Listed: distance to the site's neighbours and change in volume per atom of 15 point defects in crystals that contain oxygen. All values were calculated with LDA in VASP 6.6.1.

| crystal | crystal structure | defect | mean distance to neighbours (Å) | change in volume (%) |
|---|---|---|---|---|
| SiO2 | P3_221 | Ge-doped, cell of 27 atoms | 1.7267 | 0.50 |
| BaTiO3 | cubic perovskite | 25% V | 1.9228 | −1.34 |
| Sr2HfRuO6 | I4/m | 8.33% F | 2.1201 | 0.94 |
| KLaTi2O6 | P4/mmm | Na-doped, cell of 40 atoms | 2.7819 | −0.49 |
| MgO | P4_2/mnm | Fe-doped, cell of 32 atoms | 1.9744 | 0.06 |
| VO2 | P4_2/mnm | Cl-doped, cell of 24 atoms | 2.3000 | 4.11 |
| SiGeO4 | I4_1md | B-doped, cell of 36 atoms | 1.9286 | −0.61 |
| Ba2CaIrO6 | Fm-3m | K-doped, cell of 30 atoms | 2.9497 | −0.45 |
| MgZn3Cd2O6 | P3m1 | Al-doped, cell of 36 atoms | 1.7723 | −2.06 |
| Sr3Ca2O5 | C2/m | Sc-doped, cell of 30 atoms | 2.2107 | −3.44 |
| Li2TaNbO6 | R3 | Mo-doped, cell of 40 atoms | 1.9341 | −0.33 |
| GeSn3O8 | Immm | Sb-doped, cell of 24 atoms | 2.0363 | 1.64 |
| Ba3ZrHf2O9 | P4/mmm | Ga-doped, cell of 30 atoms | 2.0148 | −1.74 |
| Mg3Zn2CdO6 | P3m1 | 16.7% N | 2.1065 | 0.34 |
| Rb3TaO8 | I-42m | F-doped, cell of 24 atoms | 2.0343 | 5.32 |

F-doped Rb3TaO8 has the largest change in volume per atom (5.32 %) and Sc-doped Sr3Ca2O5 the smallest change in volume per atom (−3.44 %). Sorting by the change in volume per atom gives no clear ordering of the distance to the site's neighbours.